Crystals of four elements: densities of states near the Fermi level

Values of densities of states near the Fermi level for 11 crystals of four elements follow. They were calculated with AM05 in VASP. The structures used here were relaxed with PBEsol in advance. Unlike the other columns, the mean atomic mass is taken from the formula.

```
crystal             mean atomic mass (u)  DOS within 0.2 eV of the Fermi level (states/eV per atom)
ZrTi3CrN5 (I4mm)                    35.7                                                       0.37
CaMnFeP2 (I-4m2)                    42.6                                                       0.86
ZrVMoN3 (Imm2)                      46.7                                                       0.62
TiNbSi2Ge2 (C2)                     57.0                                                       0.27
Ba2NbSiS6 (P-3m1)                   58.8                                                       0.32
NbWCN (I-4m2)                       75.7                                                       0.50
Fe2Cu2Te3S (C2)                     81.7                                                       0.82
NiPd2RuGe2 (P-4m2)                  86.3                                                       0.76
Sc4Ga2PtIr (R-3m)                   88.3                                                       0.49
GaCoAgSb (Pmn2_1)                   89.6                                                       0.40
CuAuHg2Si2 (F222)                  119.6                                                       0.36
```

At 0.86 states/eV per atom, the density of states near the Fermi level of CaMnFeP2 is the highest density of states near the Fermi level in the table. At 0.27 states/eV per atom, that of TiNbSi2Ge2 is the lowest density of states near the Fermi level. These entries show no clear dependence of the mean atomic mass on the density of states near the Fermi level. Averaged over the 3 crystals that contain silicon, the density of states near the Fermi level is 0.32 states/eV per atom. Over the others it is 0.60 states/eV per atom.